The table lists the mean nearest-neighbour distance and density of 9 crystals that contain caesium, as calculated with PET-MAD-S 1.6 in UPET 0.3.1. No calculation is involved in the mean atomic mass, which is fixed by the formula.

| crystal | structure | mean atomic mass (u) | mean nearest-neighbour distance (Å) | density (g/cm³) |
|---|---|---|---|---|
| CsGaO2 | Fd-3m | 58.7 | 2.236 | 5.3 |
| CsRbNaScF6 | F-43m | 40.0 | 2.266 | 4.0 |
| Cs3VO4 | I-42m | 64.2 | 2.179 | 4.2 |
| Cs2Sn2Br3Cl3 | Amm2 | 84.9 | 2.936 | 3.8 |
| CsKPtF6 | F-43m | 53.5 | 2.202 | 4.8 |
| Cs2CdSnBr2Cl4 | I4/mmm | 79.9 | 2.910 | 4.0 |
| Cs2Te | Pnma | 131.1 | 3.798 | 4.1 |
| CsH | rock salt | 67.0 | 3.188 | 3.4 |
| Cs3AlF6 | Fm-3m | 54.0 | 2.216 | 4.5 |

The mean nearest-neighbour distance ranges from 2.179 Å for Cs3VO4 to 3.798 Å for Cs2Te. Crystals with a larger mean nearest-neighbour distance mostly have a higher mean atomic mass as well. An exception is seen for CsRbNaScF6 and Cs3VO4: CsRbNaScF6 has the larger mean nearest-neighbour distance of the two (2.266 Å against 2.179 Å), yet its mean atomic mass is lower (40.0 u against 64.2 u).